Listed: 10 point defects in crystals that contain lead, with their gap between filled and empty levels and maximum atomic spin moment from r2SCAN calculations in VASP.

| crystal | crystal structure | defect | gap between filled and empty levels (eV) | max. spin moment of an atom (μB) |
|---|---|---|---|---|
| Ca2PbO4 | Pbam | Pb vacancy, cell of 27 atoms | 0.204 | 0.693 |
| PbSb2S3O3 | Cm | Sb vacancy, cell of 26 atoms | 0.606 | 0.300 |
| SnPb4TeSe4 | R3m | Se-on-Pb antisite (site 3 of 4), cell of 30 atoms | 0.000 | 0.578 |
| PbTiO3 | P4mm | Te-doped, cell of 40 atoms | 0.000 | 0.257 |
| CuPbAsO4 | P-1 | Cu-on-Pb antisite, cell of 28 atoms | 0.029 | 0.495 |
| PbO2 | Pbcn | In-doped, cell of 24 atoms | 0.000 | 0.416 |
| PbCl2 | fluorite | Cu interstitial, cell of 25 atoms | 0.652 | 0.241 |
| Li2GePbS4 | I-42m | Sb-doped, cell of 32 atoms | 0.107 | 0.130 |
| PbBiSbO6 | P312 | Sb interstitial, cell of 28 atoms | 0.000 | 0.071 |
| PbTe | rock salt | Rh-doped, cell of 32 atoms | 0.000 | 0.543 |

Sorting by maximum atomic spin moment gives no clear order in the gap between filled and empty levels.